## Crystals of space group P4_2/mnm compared by shear modulus, maximum zone-centre phonon frequency without LO shift and Debye temperature

For 6 crystals of space group P4_2/mnm, the shear modulus, maximum zone-centre phonon frequency without LO shift and Debye temperature below were calculated with rigid-ion Morse in LAMMPS.

```
crystal,shear modulus (GPa),"max. phonon at Γ, no LO shift (cm⁻¹)",elastic Debye temperature (K)
ZnO,29.1,723,335.1
SnO2,116.7,857,592.5
Ti2Sn3O10,122.7,872,667.9
TiO2,131.7,882,844.3
GeO2,164.2,975,809.1
SiO2,144.5,1038,986.2
```

Where the Debye temperature is higher, the maximum zone-centre phonon frequency without LO shift tends to be higher as well. An exception: TiO2 has a higher Debye temperature than GeO2 (844.3 K against 809.1 K), and still its maximum zone-centre phonon frequency without LO shift of 882 cm⁻¹ is lower than that of GeO2, 975 cm⁻¹. Across SiO2 1038 cm⁻¹, GeO2 975 cm⁻¹, SnO2 857 cm⁻¹, where one element moves down its group, the maximum zone-centre phonon frequency without LO shift drops step by step. The maximum zone-centre phonon frequency without LO shift ranges from 723 cm⁻¹ for ZnO to 1038 cm⁻¹ for SiO2.